### Crystals of space group P3m1: calculated minimum direct gaps

For 10 crystals of space group P3m1, the table reports minimum direct gaps as obtained from calculations with TASK. These calculations were carried out in GPAW. The atomic positions and cell shapes had been optimised with PBE in advance. The mean atomic mass requires no calculation beyond the formula of each crystal.

| crystal | mean atomic mass (u) | minimum direct gap (eV) |
|---|---|---|
| Si5Ge5Sn2 | 62 | 0.177 |
| HgCdSe2 | 118 | 0.666 |
| GeSn2Te2Se | 107 | 0.824 |
| B3Sb2As | 58 | 0.890 |
| Si3PbC4 | 42 | 1.463 |
| Zn2CdSeS2 | 64 | 1.954 |
| Si3SnC4 | 31 | 3.380 |
| GaAlN2 | 31 | 4.012 |
| Si3GeC4 | 26 | 4.173 |
| Al3BN4 | 18 | 5.354 |

- Where the mean atomic mass is higher, the minimum direct gap is usually smaller.
- GeSn2Te2Se runs against this tendency when compared with Si5Ge5Sn2. Its mean atomic mass is higher, with 107 u as opposed to 62 u. Its minimum direct gap, however, is larger, with 0.824 eV as opposed to 0.177 eV.
- In the series Si3GeC4 4.173 eV, Si3SnC4 3.380 eV, Si3PbC4 1.463 eV, one element moves down a group while the rest stays fixed. The minimum direct gap falls at every step.